On the change in volume per atom, substitution energy and distance to the site's neighbours of point defects in crystals that contain sulfur

Here we turn to 14 point defects in crystals that contain sulfur. Their change in volume per atom, substitution energy and distance to the site's neighbours, as listed in the table, come from calculations with MACE-MPA-0 performed in MACE 0.3.16.

```
crystal     crystal structure                      defect  change in volume (%)  substitution energy (eV)  mean distance to neighbours (Å)
Ni2SeS                  P-6m2   B-doped, cell of 36 atoms                -1.718                      0.84                            2.030
Ti2CS                P6_3/mmc   N-doped, cell of 32 atoms                -0.483                     -1.40                            2.163
Nb2CS                P6_3/mmc   B-doped, cell of 32 atoms                -0.261                     -0.44                            2.244
Zn2GaCuS4               I-42m  Al-doped, cell of 32 atoms                -0.545                     -0.30                            2.299
MgHg2Te2S                P3m1  Ga-doped, cell of 24 atoms                -0.173                      1.11                            2.331
Zn2Cd2HgS5                R3m  Cu-doped, cell of 40 atoms                -0.323                      1.30                            2.392
ZnAg2SiS4                  Pc   O-doped, cell of 32 atoms                -1.122                     -1.80                            2.430
ZnCd4Se2S3                R3m   P-doped, cell of 30 atoms                 0.139                      1.33                            2.504
CdS                  wurtzite  Au-doped, cell of 36 atoms                -0.370                      1.87                            2.535
Cu2ZnSnS4                 I-4  Ca-doped, cell of 32 atoms                 3.866                     -2.27                            2.648
HfSn3S8                  R-3m  In-doped, cell of 24 atoms                 0.423                      0.46                            2.661
RbYSO                    Pmm2   P-doped, cell of 32 atoms                 0.464                      2.61                            2.675
Ga2TeS2                I4_1md  Bi-doped, cell of 40 atoms                -0.277                      0.99                            2.754
GeSnSeS3                 C2/m  Cl-doped, cell of 24 atoms                 1.871                     -1.00                            2.789
```

No clear relation between substitution energy and distance to the site's neighbours emerges from this table. Within this set, P-doped RbYSO shows the highest substitution energy and Ca-doped Cu2ZnSnS4 the lowest. Splitting the table, one finds a mean substitution energy of 1.50 eV among the 3 crystals that contain cadmium and of -0.11 eV among the others.

Here the defects carry no charge, and the energies assume that atoms are exchanged with the pure elements.